Below are effective hole mass, effective electron mass and band gap of 10 crystals that contain germanium. All values come from MS2 calculations in VASP. The underlying structures come from a prior relaxation with PBE.

| crystal | hole mass (mₑ) | electron mass (mₑ) | band gap (eV) |
|---|---|---|---|
| GeSnO4 (Pmn2_1) | 1.49 | 0.18 | 1.00 |
| Ge5Te2SeS2 (I4mm) | 0.16 | 0.21 | 0.39 |
| ZrGeO4 (Cmmm) | 1.74 | 0.35 | 1.59 |
| Ge2CSO (Cc) | 1.61 | 0.35 | 1.84 |
| Mg4SiGeO8 (P3m1) | 3.66 | 0.40 | 4.13 |
| Hf2SiGeO8 (I-4) | 1.45 | 1.30 | 4.70 |
| HfGeO4 (Cmmm) | 1.70 | 0.32 | 1.75 |
| Si9Ge (R3m) | 0.25 | 0.28 | 0.99 |
| SiGe2SnO8 (P-1) | 1.40 | 0.24 | 1.81 |
| Si2GeN4 (Pm) | 1.24 | 0.37 | 3.71 |

Hf2SiGeO8 has the largest band gap in the table, 4.70 eV. The smallest band gap, 0.39 eV, belongs to Ge5Te2SeS2. Where the effective electron mass is larger, the band gap is mostly larger as well. One exception is ZrGeO4 compared with SiGe2SnO8: its effective electron mass is larger (0.35 mₑ against 0.24 mₑ), but its band gap is smaller (1.59 eV against 1.81 eV). Averaged over the 5 crystals that contain silicon, the band gap is 3.07 eV. For the rest it is 1.31 eV.